### Crystals that contain carbon: elastic constant C44, elastic constant C12 and elastic constant C11

We ran PET-OMat-S calculations in UPET 0.3.1 on 9 crystals that contain carbon, and what you see in the table are the resulting elastic constant C44, elastic constant C12 and elastic constant C11.

```
crystal     structure  C44 (GPa)  C12 (GPa)  C11 (GPa)
Ta2NbMo2C5     I4/mmm     129.13      240.8     537.36
CrMoC2         P4/mmm      95.49      203.1     402.18
TaCrC2         P4/mmm     122.45      188.8     445.09
ScZn3C2        P6/mmm      36.09      132.8     136.49
Ti3CN             R-3     118.39      132.6     334.34
Zr2Hf2CN3       P-6m2      71.48       94.1     384.31
Zr2Si3C5         P3m1      11.76       82.1     305.21
TiCrAlC         P-3m1     119.13       62.1     279.46
CaBe2CS          P3m1      61.22       44.6     195.92
```

The elastic constant C12 spans from 44.6 GPa for CaBe2CS up to 240.8 GPa for Ta2NbMo2C5. So elastic constant C12 and elastic constant C11 tend to rise together, and a higher elastic constant C12 generally means a higher elastic constant C11. If you compare ScZn3C2 with Zr2Si3C5, it goes against the trend. ScZn3C2 has the higher elastic constant C12 (132.8 GPa against 82.1 GPa), and still its elastic constant C11 (136.49 GPa) is lower than that of Zr2Si3C5 (305.21 GPa). Compare ScZn3C2 and Ti3CN. Their elastic constant C12 is nearly the same, 132.8 GPa and 132.6 GPa, but their elastic constant C11 differs clearly, 136.49 GPa against 334.34 GPa.